Calculations with WC in FLEUR supply the net spin moments per atom of the 9 crystals of space group Imm2 gathered in the following table. Prior to the calculations, PBEsol was used to relax the crystal structures. Mean atomic masses are taken from the formula rather than from the calculations.

| crystal | mean atomic mass (u) | net moment per atom (μB) |
|---|---|---|
| FeCoPt | 103.29 | 1.589 |
| FeCoNi | 57.82 | 1.586 |
| Co3Pd | 70.80 | 1.367 |
| FeNiPd | 73.65 | 1.246 |
| FeNiPt | 103.21 | 1.215 |
| AlCo2Cu2 | 54.39 | 0.510 |
| TaCo2Ru2Mo | 99.48 | 0.131 |
| Al6Co2NiPtRh2 | 61.61 | 0.123 |
| TaCo2Ru2W | 114.13 | 0.110 |

The net spin moment per atom ranges from 0.110 μB for TaCo2Ru2W to 1.589 μB for FeCoPt. No clear connection between the net spin moment per atom and the mean atomic mass appears in these data. The 4 crystals that contain iron have a mean net spin moment per atom of 1.409 μB, the others one of 0.448 μB.